## The effective hole mass, effective electron mass and minimum direct gap of crystals of four elements

Using CP2K with PBEsol, the effective hole mass, effective electron mass and minimum direct gap were computed for 14 crystals of four elements. The table below summarises the results. Before these calculations, the structures had been relaxed using r2SCAN.

```
crystal	structure	hole mass (mₑ)	electron mass (mₑ)	minimum direct gap (eV)
Sc2AlGaO6	R3	1.59	2.2	4.427
ZrHfSi2O8	Cm	3.23	2.0	4.447
LaLuTa2O8	P2	2.50	1.8	4.201
LuScAl2Se6	P2_1/c	0.32	1.2	0.603
BaZrAl2O6	R32	1.00	1.1	3.108
La2Lu2N3F3	Pm	1.10	0.7	1.896
ZrHfSnO6	P3m1	0.92	0.7	3.039
Ca3HfTiO7	I4mm	1.31	0.6	2.125
BaTi2SnO7	Imma	0.58	0.4	1.127
Ca2ScNbO6	P4/mmm	1.34	0.4	1.408
LuYAl2O6	P-3m1	1.22	0.4	3.844
NaYSn2O6	P4/mmm	2.04	0.2	2.229
Mg3Cd3Te5Se	P3m1	0.27	0.1	0.626
MgCd6Te6Se	Cm	0.15	0.1	0.622
```

No crystal in the table exceeded ZrHfSi2O8 in minimum direct gap (4.447 eV), and none fell below LuScAl2Se6 (0.603 eV). The effective hole mass and the minimum direct gap generally rose together: a larger effective hole mass mostly went with a larger minimum direct gap. This tendency did not hold for Ca2ScNbO6 and BaZrAl2O6. Although Ca2ScNbO6 had the larger effective hole mass (1.34 mₑ against 1.00 mₑ), its minimum direct gap of 1.408 eV was smaller than the 3.108 eV of BaZrAl2O6.